**Formation energy and density of states near the Fermi level of crystals that contain copper**

Using GPAW 26.7.0 and r2SCAN, we calculated the formation energy and density of states near the Fermi level of 9 crystals that contain copper, and the table that follows lists them for each crystal.

```
crystal       structure  formation energy (eV/atom)  DOS within 0.2 eV of the Fermi level (states/eV per atom)
Cu3Bi              Pmmn                       0.176                                                        0.4
Cu2AgSn            R-3m                       0.138                                                        0.2
Cu3Ag              Pmmn                       0.096                                                        0.3
NiCu6              C2/m                       0.017                                                        0.4
Cu8Pt            I4/mmm                      -0.071                                                        0.3
Cu4AgS4           P-3m1                      -0.254                                                        0.2
MgCuSb     half-Heusler                      -0.343                                                        0.1
Al4CuPt          P4/mmm                      -0.367                                                        0.3
Al3NiCuRu          Amm2                      -0.587                                                        0.4
```

The formation energy is highest for Cu3Bi, at 0.176 eV/atom, and lowest for Al3NiCuRu, at -0.587 eV/atom. If you compare the density of states near the Fermi level with the formation energy, you will not find a consistent pattern in this table.